## Density of states near the Fermi level and Fermi velocity of crystals of two elements

Calculations with LDA in GPAW were carried out for 16 crystals of two elements, and the resulting density of states near the Fermi level and Fermi velocity are collected in the table. Structural relaxation was done separately with PBE, and the relaxed structures were used as input. Unlike the other columns, the mean atomic mass is taken from the formula rather than from the calculations.

| crystal | mean atomic mass (u) | DOS within 0.2 eV of the Fermi level (states/eV per atom) | mean Fermi velocity (×10⁵ m/s) |
|---|---|---|---|
| CoSi2 (fluorite) | 38.4 | 0.4 | 7.397 |
| AlFe (CsCl type) | 41.4 | 1.1 | 3.106 |
| Al3Ag (C2/m) | 47.2 | 0.3 | 11.167 |
| TiV (WC type) | 49.4 | 1.8 | 2.363 |
| NbC (rock salt) | 52.5 | 0.4 | 7.987 |
| LiAg (CsCl type) | 57.4 | 0.3 | 8.813 |
| BaSi2 (I4/mmm) | 64.5 | 0.4 | 8.324 |
| Al3Pt (C2/m) | 69.0 | 0.3 | 7.976 |
| InP (rock salt) | 72.9 | 0.6 | 7.489 |
| FeRu (Cmmm) | 78.5 | 1.4 | 3.499 |
| AlMo3 (Immm) | 78.7 | 0.8 | 3.662 |
| AlIn3 (P-6m2) | 92.9 | 0.5 | 10.924 |
| InAg (CsCl type) | 111.3 | 0.4 | 12.130 |
| LuAg2 (I4/mmm) | 130.2 | 0.4 | 6.589 |
| GePb (zinc blende) | 139.9 | 0.2 | 8.062 |
| Pt3W (I4/mmm) | 192.3 | 0.7 | 4.090 |

Fermi velocity and density of states near the Fermi level run roughly against each other: the crystals with a higher Fermi velocity mostly have a lower density of states near the Fermi level. Exceptions exist, such as AlIn3 compared with Al3Pt. The Fermi velocity of AlIn3 (10.924 ×10⁵ m/s) is higher than that of Al3Pt (7.976 ×10⁵ m/s), but its density of states near the Fermi level (0.5 states/eV per atom) is higher than 0.3 states/eV per atom. The highest Fermi velocity in the table is found for InAg (12.130 ×10⁵ m/s), and the lowest Fermi velocity for TiV (2.363 ×10⁵ m/s). Of the crystals listed, 3 contain indium. Their mean Fermi velocity is 10.181 ×10⁵ m/s, against 6.387 ×10⁵ m/s for the remainder.